### Table of minimum direct gap and minimum optical phonon frequency for crystals that contain sulfur

Calculations with LDA in SIESTA 5.4.2 supplied the minimum direct gap and minimum optical phonon frequency of the 7 crystals that contain sulfur shown in the table.

```
crystal    structure  minimum direct gap (eV)  min. optical phonon at Γ (cm⁻¹)
W2Te2SeS        P3m1                      1.2                               29
ZnPbS2          P3m1                      1.3                               23
TaAu3S4        P-43m                      1.4                               29
Mg4Te2SeS      P-42m                      2.0                               56
NbCu3S4        P-43m                      2.1                               89
Na2Li2SeS        R3m                      2.8                               87
Ca2SeS         P-6m2                      2.9                              101
```

- Among the crystals listed, Ca2SeS has the largest minimum direct gap, at 2.9 eV, and W2Te2SeS the smallest minimum direct gap, at 1.2 eV.
- Where the minimum direct gap is larger, the minimum optical phonon frequency is usually higher too.
- One departure from the trend concerns ZnPbS2 and W2Te2SeS. The minimum direct gap is 1.3 eV for ZnPbS2 and 1.2 eV for W2Te2SeS, while the minimum optical phonon frequency is 23 cm⁻¹ and 29 cm⁻¹ respectively, so the minimum optical phonon frequency of ZnPbS2 is lower.
- A mean minimum direct gap of 2.2 eV applies to the 4 crystals that contain selenium, while the rest average 1.6 eV.